## Values of minimum direct gaps for crystals that contain oxygen

The table lists the minimum direct gaps of 12 crystals that contain oxygen, calculated with B3LYP in VASP. Structures: relaxed with PBE prior to these calculations. Mean atomic masses are derived from the formulas, not from the calculations.

```
crystal	mean atomic mass (u)	minimum direct gap (eV)
Ba2TiPbO6 (P4/mmm)	62.57	2.536
BiVO4 (I4_1/amd)	53.99	4.143
MgZnW2O8 (P2)	48.78	4.700
ZrSn3O8 (P2)	47.95	4.138
GeSnO3 (cubic perovskite)	47.87	3.982
SrTiO3 (cubic perovskite)	36.70	3.913
YScO3 (P3m1)	36.37	5.894
ScNbO4 (P-4m2)	33.64	3.708
KCdCO3F (P-6m2)	32.93	3.830
TiGeO4 (F-43m)	30.75	6.269
Ti2CO2 (I-4m2)	27.95	2.465
TiO2 (Pbcn)	26.62	4.335
```

Sorting by minimum direct gap does not bring the values of mean atomic mass into any recognizable order.